Calculations with PBE in SIESTA supply the band gaps of 10 crystals of space group Pm that contain nitrogen, and these values make up the table below. All structures entered the calculations in the form obtained from an earlier relaxation with PBEsol. The mean atomic mass requires no calculation of the kind described above, since it is fixed by the formula.

```
crystal	band gap (eV)	mean atomic mass (u)
B8PN7	0.52	13.47
Al4Ga3InN8	2.36	34.00
ZrSi2N4	2.20	29.06
TaNb2V3N6	0.00	50.30
AlGa2BAs2N2	0.00	44.39
Y2GaBN4	1.76	39.30
Ga3InN4	1.07	47.50
Si5GeN8	4.04	23.22
HfMoCN	0.00	75.11
ZrHfSi4N8	2.24	35.29
```

Grouping the table, we obtain a mean band gap of 2.83 eV for the 3 crystals that contain silicon and of 0.82 eV for all others. In most cases, the crystals whose mean atomic mass is higher are those whose band gap is smaller. Consider, as a counterexample, ZrHfSi4N8 and B8PN7. The mean atomic mass is 35.29 u for ZrHfSi4N8 and 13.47 u for B8PN7, whereas the band gap is 2.24 eV and 0.52 eV, so the band gap of ZrHfSi4N8 is larger despite its higher mean atomic mass.